This table covers 11 point defects in crystals that contain sulfur. Its columns give the maximum shift of a host atom and defect formation energy. The numbers come from PBE+D3(BJ) calculations run in GPAW 26.7.0.

\begin{tabular}{lrrrr}
\hline
crystal & crystal structure & defect & max. shift of a host atom (Å) & defect formation energy (eV) \\
\hline
TiSnSeS3 & P3m1 & Sn-on-Ti antisite, cell of 24 atoms & 0.177 & 2.86 \\
TiS2 & CdI2 type & Ti interstitial, cell of 28 atoms & 0.107 & -2.96 \\
HfS2 & P6\_3mc & S interstitial, cell of 25 atoms & 1.080 & 3.68 \\
ZrHf2S6 & P-3m1 & Zr vacancy, cell of 35 atoms & 0.056 & 9.30 \\
SeS2 & C2 & S-on-Se antisite, cell of 24 atoms & 0.084 & -0.04 \\
V2TeS3 & P3m1 & S-on-Te antisite, cell of 24 atoms & 0.074 & -1.31 \\
VMoTe3S & P3m1 & Mo-on-V antisite, cell of 24 atoms & 0.039 & 0.32 \\
NbMoS4 & P-3m1 & S-on-Mo antisite, cell of 36 atoms & 0.164 & 5.90 \\
GaInSeS & R3m & In vacancy, cell of 27 atoms & 1.418 & 2.58 \\
ZrTiS4 & P-3m1 & S vacancy (next to 3 Zr), cell of 23 atoms & 0.036 & 3.60 \\
W2Se3S & P-6m2 & Se-on-S antisite, cell of 36 atoms & 0.046 & 0.54 \\
\hline
\end{tabular}

Let us start with the maximum shift of a host atom. The In vacancy in GaInSeS has the largest maximum shift of a host atom in the table, at 1.418 Å. The S vacancy in ZrTiS4 has the smallest, at 0.036 Å. We looked for a connection between the defect formation energy and the maximum shift of a host atom. In this table, none is clearly visible. We treat only neutral defects. The defect energies are given for exchange of atoms with the pure elements.